**Crystals that contain tungsten: volume per atom and density**

The table lists the volume per atom and density of 7 crystals that contain tungsten, all calculated with MACE-MPA-0 in MACE.

| crystal | structure | volume per atom (Å³) | density (g/cm³) |
|---|---|---|---|
| VWSe4 | Cmmm | 21.698 | 7.02 |
| Ta2W | Fmmm | 17.397 | 17.36 |
| W2Mo | I4/mmm | 15.897 | 16.14 |
| WMo2O9 | P-3m1 | 14.306 | 5.03 |
| Ti2NiCu3W2 | I4mm | 13.958 | 10.60 |
| W5N6 | P6_3/mcm | 10.320 | 14.68 |
| CrW2MoN4 | P-6m2 | 9.665 | 12.28 |

- At 21.698 Å³, the volume per atom of VWSe4 is the largest in the table. At the other end stands CrW2MoN4, whose volume per atom of 9.665 Å³ is the smallest.
- The density does not follow the volume per atom in any clear way here.
- Throughout, density is taken as the mean atomic mass divided by the volume per atom, where a mass in u and a volume in Å³ give g/cm³ after multiplication by 1.6605.